The table lists shear modulus and band gap for 10 crystals of space group Imm2 that contain phosphorus, calculated with PBE in the unnamed plane-wave code.

| crystal | shear modulus (GPa) | band gap (eV) |
|---|---|---|
| Al5AsP4 | 45.49 | 1.460 |
| Nb2AsP | 100.33 | 0.000 |
| Al2GaAsP2 | 45.37 | 1.491 |
| TaNbAsP | 104.13 | 0.000 |
| Al2Ga2InP5 | 44.26 | 1.493 |
| Al2InP3 | 41.18 | 1.579 |
| Al3As2P | 42.14 | 1.477 |
| Ta2AsP | 106.71 | 0.000 |
| AlIn2As2P | 30.96 | 0.354 |
| Ga5AsP4 | 49.04 | 1.216 |

Mean band gap: 1.309 eV for the 6 crystals that contain aluminium, 0.304 eV for the remaining ones. Crystals with a larger band gap tend to have a lower shear modulus. The tendency does not hold for Al2GaAsP2 compared with AlIn2As2P. With band gap values of 1.491 eV and 0.354 eV, their shear moduli are 45.37 GPa and 30.96 GPa, so the shear modulus of Al2GaAsP2 is higher. Known tendency of PBE: band gaps below the measured ones.